Consider the 9 point defects in crystals that contain silver in the table below, whose distance to the site's neighbours, change in volume per atom and density of states near the Fermi level have been obtained from r2SCAN calculations run in VASP.

| crystal | crystal structure | defect | mean distance to neighbours (Å) | change in volume (%) | DOS within 0.4 eV of the Fermi level (states/eV per atom) |
|---|---|---|---|---|---|
| ScAg | CsCl type | Mg-doped, cell of 32 atoms | 3.0354 | 0.77 | 0.849 |
| Ag2O | CdI2 type | Hg-doped, cell of 27 atoms | 2.3339 | 1.02 | 0.497 |
| CaAgGe | P-62m | 16.7% In | 3.1563 | 1.64 | 0.426 |
| ZrAg5Sn2 | Pmm2 | Cd-doped, cell of 32 atoms | 2.9847 | -1.07 | 0.403 |
| Al2NiAgRu | I4mm | Ir-doped, cell of 25 atoms | 2.6759 | 0.21 | 0.395 |
| SrAg2Si2 | I4/mmm | Ba-doped, cell of 25 atoms | 3.4067 | 1.54 | 0.302 |
| Ag3Pt | Cu3Au type | Pd-doped, cell of 32 atoms | 2.8667 | -0.02 | 0.290 |
| CuAg | P4/nmm | 25% Cd | 2.7852 | 7.75 | 0.269 |
| Mg3InAg4 | R-3m | Au-doped, cell of 32 atoms | 3.0511 | -0.08 | 0.251 |

The density of states near the Fermi level ranges from 0.251 states/eV per atom for Au-doped Mg3InAg4 up to 0.849 states/eV per atom for Mg-doped ScAg. No clear connection between the change in volume per atom and the density of states near the Fermi level can be read from these values.